The table holds 18 crystals that contain zirconium. It lists their volume per atom, elastic constant C13 and density. SevenNet was used to compute these with SevenNet-0+D3(BJ).

```
crystal             volume per atom (Å³)  C13 (GPa)  density (g/cm³)
Ba3ZrHf2O9 (P-3m1)                14.783        106              7.5
ZrAl2PbO6 (P4/mmm)                10.323        136              7.2
ZrHfSiGeO8 (I-4)                  10.166        147              6.8
ZrHfTiGeO8 (I-4)                  10.620        133              6.8
ZrHfSe4 (I-4m2)                   25.157         15              6.4
ZrHfO4 (I-4m2)                    14.387        138              6.4
Zr2HfTiSe8 (I-42m)                22.692         71              6.3
ZrHfGe2O8 (I-4m2)                 11.873        129              6.3
ZrCdO3 (R3c)                      13.290        117              6.3
NaZr2BiO6 (P4/mmm)                14.111        109              6.0
ZrSe2 (CdI2 type)                 24.238         14              5.7
ZrHf2SnS8 (I-42m)                 20.202         76              5.6
KLaZr2O6 (P4/mmm)                 14.354        103              5.3
ZrHfS4 (I-4m2)                    22.273         19              4.9
ZrSeS (P3m1)                      22.836         16              4.9
Zr3HfS8 (I-42m)                   20.114         56              4.9
ZrTiSe2S2 (P3m1)                  20.947         23              4.8
Zr2N2O (I4/mmm)                   17.994        124              4.2
```

Crystals with a higher elastic constant C13 mostly have a smaller volume per atom. This is a tendency, not a strict rule. Compare ZrHfO4 with ZrHfGe2O8. The elastic constant C13 is higher for ZrHfO4, at 138 GPa against 129 GPa. The volume per atom of ZrHfO4, 14.387 Å³, is nevertheless larger than that of ZrHfGe2O8, 11.873 Å³.